## Crystals of space group Fm-3m: maximum zone-centre phonon frequency without LO shift and longitudinal speed of sound

We look at 17 crystals of space group Fm-3m. Their maximum zone-centre phonon frequency without LO shift and longitudinal speed of sound were calculated with EAM. The code was LAMMPS 22 Jul 2025.

```
crystal  max. phonon at Γ, no LO shift (cm⁻¹)  longitudinal speed of sound (km/s)
CuAu7                                  138.62                               3.379
Cu7Au                                  247.51                               3.695
AlAg7                                  228.88                               3.815
AuPt7                                  159.28                               3.984
Pd7W                                   207.77                               4.174
Cu7Pd                                  270.85                               4.299
Fe7Cu                                  267.19                               4.339
AlPd7                                  289.35                               4.665
Ni7Au                                  289.64                               4.907
TaW3                                   189.95                               4.918
FeW3                                   227.67                               4.984
FeNi6Pt                                312.77                               5.084
CoNi6Pt                                311.60                               5.150
Ni7Pd                                  313.97                               5.442
FeNi7                                  318.60                               5.579
Al7Pt                                  331.26                               5.616
Al7Ag                                  300.37                               5.782
```

There is a tendency here. A higher longitudinal speed of sound mostly means a higher maximum zone-centre phonon frequency without LO shift. The tendency does not hold for TaW3 and Cu7Au. The longitudinal speed of sound is 4.918 km/s for TaW3 and 3.695 km/s for Cu7Au. The maximum zone-centre phonon frequency without LO shift is 189.95 cm⁻¹ for TaW3 and 247.51 cm⁻¹ for Cu7Au, so lower for TaW3. The same happens with FeW3 and Cu7Pd. Here FeW3 has a higher longitudinal speed of sound of 4.984 km/s, while Cu7Pd has 4.299 km/s. Still, the maximum zone-centre phonon frequency without LO shift of FeW3 is lower: 227.67 cm⁻¹, compared with 270.85 cm⁻¹ for Cu7Pd. The longitudinal speed of sound of Ni7Au is 4.907 km/s. For TaW3, it is 4.918 km/s, nearly the same. But the maximum zone-centre phonon frequency without LO shift values are 289.64 cm⁻¹ and 189.95 cm⁻¹.